The band gap and transverse speed of sound given here for 10 crystals that contain oxygen are calculated values (PBEsol+U, SIESTA 5.4.2).

```
crystal     structure  band gap (eV)  transverse speed of sound (km/s)
MgO         rock salt           4.41                             6.006
NiO              R-3m           3.09                             4.130
ZrGeO4          I-4m2           2.73                             3.155
BaSrZrTiO6      F-43m           2.53                             4.250
NiO         rock salt           1.51                             3.909
ZnO         rock salt           1.04                             2.962
TaSbO5           Amm2           0.74                             2.948
ScIn2Cu3O6      P-3m1           0.57                             2.459
GaInCu2O4       P-3m1           0.51                             2.363
GaIn2Cu3O6      P-3m1           0.41                             2.342
```

A larger band gap is mostly accompanied by a higher transverse speed of sound in this table. Although the band gap of NiO (R-3m) (3.09 eV) is larger than that of BaSrZrTiO6 (2.53 eV), the transverse speed of sound of NiO (R-3m) (4.130 km/s) is lower than that of BaSrZrTiO6 (4.250 km/s).